# Table of Fermi velocity and density of states near the Fermi level for crystals that contain palladium

For each of 10 crystals that contain palladium, the following table gives the Fermi velocity and density of states near the Fermi level as calculated with PBE in VASP. For every crystal, the structure entering these calculations had first been relaxed with PBEsol.

```
crystal   structure  mean Fermi velocity (×10⁵ m/s)  DOS within 0.2 eV of the Fermi level (states/eV per atom)
Li2InPd       F-43m                            8.89                                                        0.4
PdTeSe         P3m1                            6.33                                                        0.4
InAuPdSn       P3m1                            7.89                                                        0.5
LaPd2        P6/mmm                            4.19                                                        0.6
Fe2PdPt        Pmmm                            4.44                                                        0.6
ZrCu2Pd      P4/mmm                            3.56                                                        0.8
ScCu2Pd      P4/mmm                            3.03                                                        0.9
FeNiPdPt       Pmmm                            3.11                                                        0.9
NiPd       I4_1/amd                            2.54                                                        1.5
PdPt         P4/mmm                            3.38                                                        1.8
```

There is a general tendency for the Fermi velocity to be lower where the density of states near the Fermi level is higher. An exception is PdPt: its density of states near the Fermi level (1.8 states/eV per atom) is higher than that of ScCu2Pd (0.9 states/eV per atom), yet its Fermi velocity, 3.38 ×10⁵ m/s, is higher than that of ScCu2Pd (3.03 ×10⁵ m/s).